Ionisation energy, electron affinity and band gap of films that contain indium, computed values

The table below lists the ionisation energy, electron affinity and band gap of 6 films that contain indium, all calculated with r2SCAN+SOC in the unnamed plane-wave code. Before these calculations, all structures were relaxed with PBE.

```
crystal         crystal structure   film  ionisation energy (eV)  electron affinity (eV)  band gap (eV)
ScInN2(110)                P4/mmm  9.2 Å                   3.951                     3.7            0.3
AlInP2(11-20)                 R3m  8.1 Å                   5.786                     4.0            1.8
InAs(110)             zinc blende  8.8 Å                   5.146                     4.1            1.1
AlInSbN(11-20)               P3m1  3.9 Å                   5.297                     3.6            1.7
In2Te2S(010)                   Cm  4.3 Å                   5.606                     3.7            1.9
GaInSbP(11-20)                R3m  6.4 Å                   5.056                     4.7            0.4
```

The band gap and the ionisation energy tend to rise together: where the band gap is larger, the ionisation energy is mostly higher too. This is not without exceptions. In2Te2S(010), whose band gap of 1.9 eV is larger than that of AlInP2(11-20) (1.8 eV), has an ionisation energy of 5.606 eV, which is lower than the 5.786 eV of AlInP2(11-20). The band gap is largest for In2Te2S(010), at 1.9 eV, and smallest for ScInN2(110), at 0.3 eV.